Crystals of three elements, with calculated basal-plane product of resistivity and mean free path, c-axis Drude plasma energy and mean nearest-neighbour distance

Here you will find 9 crystals of three elements, each with its basal-plane product of resistivity and mean free path, c-axis Drude plasma energy and mean nearest-neighbour distance. None of these values are measured. They come from r2SCAN calculations run in the unnamed plane-wave code.

```
crystal   structure  basal-plane product of resistivity and mean free path (×10⁻¹⁶ Ω m²)  c-axis Drude plasma energy (eV)  mean nearest-neighbour distance (Å)
NbPtMo2      P4/mmm                                                                6.041                             7.12                                2.751
Cu3AgPt2       P3m1                                                                7.247                             5.56                                2.604
GaNiCu         P3m1                                                                8.573                             6.67                                2.465
GaMo2C          R3m                                                                9.012                             3.31                                2.269
CuAgSn         R-3m                                                               10.529                             4.51                                2.603
NiAuSn4      P4/mmm                                                               11.047                             6.51                                2.763
BaZn2Ni         R3m                                                               11.298                             3.15                                2.639
Ti2AlRu3     P4/mmm                                                               14.158                             4.80                                2.622
MoSi2C3        P3m1                                                               21.612                             1.24                                1.909
```

The basal-plane product of resistivity and mean free path and the c-axis Drude plasma energy mostly move in opposite directions: a larger basal-plane product of resistivity and mean free path usually comes with a lower c-axis Drude plasma energy. NiAuSn4 and GaMo2C go against this tendency. NiAuSn4 has the larger basal-plane product of resistivity and mean free path of the two (11.047 ×10⁻¹⁶ Ω m² against 9.012 ×10⁻¹⁶ Ω m²), yet its c-axis Drude plasma energy (6.51 eV) is higher than that of GaMo2C (3.31 eV). The highest c-axis Drude plasma energy here is that of NbPtMo2, 7.12 eV, and the lowest is that of MoSi2C3, 1.24 eV.